Computed band gap, maximum atomic spin moment and effective hole mass of crystals that contain manganese

r2SCAN+rVV10 calculations in the unnamed plane-wave code gave the band gap, maximum atomic spin moment and effective hole mass listed here for 7 crystals that contain manganese. The crystal structures had been relaxed with r2SCAN beforehand.

```json
[
  {"crystal": "LaMnPO", "structure": "P4/nmm", "band gap (eV)": 0.962, "max. spin moment of an atom (μB)": 3.72, "hole mass (mₑ)": 0.654},
  {"crystal": "LaMnAsO", "structure": "P4/nmm", "band gap (eV)": 1.011, "max. spin moment of an atom (μB)": 3.90, "hole mass (mₑ)": 0.473},
  {"crystal": "LaMnSbO", "structure": "P4/nmm", "band gap (eV)": 0.715, "max. spin moment of an atom (μB)": 4.07, "hole mass (mₑ)": 0.396},
  {"crystal": "LaMnBiO", "structure": "P4/nmm", "band gap (eV)": 0.631, "max. spin moment of an atom (μB)": 4.17, "hole mass (mₑ)": 0.344},
  {"crystal": "MnCd3S4", "structure": "Pmm2", "band gap (eV)": 1.521, "max. spin moment of an atom (μB)": 4.20, "hole mass (mₑ)": 0.518},
  {"crystal": "MnCd3Se4", "structure": "Pmm2", "band gap (eV)": 1.163, "max. spin moment of an atom (μB)": 4.30, "hole mass (mₑ)": 0.340},
  {"crystal": "MnCd3Te4", "structure": "Pmm2", "band gap (eV)": 1.416, "max. spin moment of an atom (μB)": 4.39, "hole mass (mₑ)": 0.291}
]
```

Where the effective hole mass was larger, the maximum atomic spin moment was mostly smaller. Against this tendency, MnCd3S4 had a larger effective hole mass than LaMnSbO (0.518 mₑ and 0.396 mₑ) but a larger maximum atomic spin moment (4.20 μB and 4.07 μB).

The effective hole mass ranged from 0.291 mₑ for MnCd3Te4 to 0.654 mₑ for LaMnPO. With one element moving down its group, as in MnCd3S4 0.518 mₑ, MnCd3Se4 0.340 mₑ, MnCd3Te4 0.291 mₑ, the effective hole mass fell every time.